The table below lists the band gap and ionisation energy of 8 films that contain germanium. I calculated all values with PW91 in VASP. I did not relax the structures again, as this had been done beforehand with PBE.

```
crystal         crystal structure              film  band gap (eV)  ionisation energy (eV)
SnGeSiC(11-20)               P3m1             7.5 Å            0.2                     4.6
GeSn(110)             zinc blende   8.8 Å, H-capped            0.5                     4.6
Mg2Ge(111)           antifluorite             7.4 Å            0.7                     3.4
SiGe3(10-10)               P6_3mc  10.4 Å, H-capped            0.8                     4.5
SiGe5(100)                   Imm2   8.1 Å, H-capped            1.0                     4.6
GeSe2(010)                   Fdd2            16.1 Å            1.0                     5.8
GeO2(001)                P4_12_12             7.3 Å            1.9                     8.1
SiGeO4(100)                  Cmmm             6.1 Å            3.1                     8.2
```

In most cases, the crystal with the larger band gap also has the higher ionisation energy. Not every pair follows this. For Mg2Ge(111) the band gap is 0.7 eV and for SnGeSiC(11-20) it is 0.2 eV, so Mg2Ge(111) has the larger band gap, yet the ionisation energy of Mg2Ge(111), 3.4 eV, is lower than that of SnGeSiC(11-20), 4.6 eV. Among these crystals, the band gap of SiGeO4(100) is largest, at 3.1 eV, while that of SnGeSiC(11-20) is smallest, at 0.2 eV.